Table of change in volume per atom, distance to the site's neighbours and maximum gap near the Fermi level for point defects in crystals that contain tin

None of the numbers below were measured. The change in volume per atom, distance to the site's neighbours and maximum gap near the Fermi level of these 7 point defects in crystals that contain tin were calculated with PBEsol in VASP 6.6.1.

```
crystal,crystal structure,defect,change in volume (%),mean distance to neighbours (Å),max. gap near the Fermi level (eV)
Hf2SiSnO8,I-4m2,"Ta-doped, cell of 24 atoms",-0.206,1.982,3.17
SnSiO4,Cmmm,"25% F, +1% biaxial strain in the (001) plane",9.548,1.963,0.77
Ge2SnN4,Imma,6.25% C,0.866,2.069,0.29
BaSnO3,cubic perovskite,14.3% V,-1.899,1.961,1.57
CdSnO3,C2/m,"Zn-doped, cell of 30 atoms",-1.263,1.990,0.82
HfSnO4,Cmmm,"6.25% N, −0.8% biaxial strain in the (010) plane",0.127,2.098,1.46
Si4Ge5Sn,Cm,"Sb-doped, cell of 30 atoms",2.593,2.652,0.26
```

Ta-doped Hf2SiSnO8 has the largest maximum gap near the Fermi level in the table, at 3.17 eV, and Sb-doped Si4Ge5Sn the smallest, at 0.26 eV. A larger change in volume per atom mostly comes with a smaller maximum gap near the Fermi level. The trend does not hold for Ta-doped Hf2SiSnO8 and BaSnO3 with 14.3% V. With -0.206 % against -1.899 %, Ta-doped Hf2SiSnO8 is the one whose change in volume per atom is larger, but its maximum gap near the Fermi level is larger (3.17 eV against 1.57 eV).